# Calculation record: minimum direct gaps of crystals that contain zinc

The following table holds the minimum direct gaps of 10 crystals that contain zinc. The values come from calculations in ABINIT 10.8.3 with revPBE. The geometries had been relaxed with PBE before the present calculations. Unlike the other columns, the mean atomic mass comes directly from the formula.

| crystal | structure | mean atomic mass (u) | minimum direct gap (eV) |
|---|---|---|---|
| ZnPb4Te3S2 | Cm | 134 | 1.32 |
| ZnHgSeS | R3m | 94 | 0.25 |
| Zn2Cd3TeSe4 | Cm | 91 | 0.70 |
| ZnCdSeS | R3m | 72 | 1.15 |
| Zn3Cd3Se2S4 | P3m1 | 68 | 0.79 |
| Mg3Zn2CdSe6 | P3m1 | 66 | 1.34 |
| MgZn3O4 | Pmm2 | 36 | 1.38 |
| MgZnO2 | Cmmm | 30 | 2.20 |
| MgZnO2 | P3m1 | 30 | 1.91 |
| Mg3Zn2O5 | R-3m | 28 | 2.42 |

As a tendency, the crystals with the higher mean atomic masses have the smaller minimum direct gaps. Compared with Zn2Cd3TeSe4, ZnPb4Te3S2 has a higher mean atomic mass (134 u against 91 u) but a minimum direct gap that is larger (1.32 eV against 0.70 eV). This pair runs against the tendency. The 4 crystals that contain oxygen have a mean minimum direct gap of 1.98 eV, the others a mean of 0.93 eV.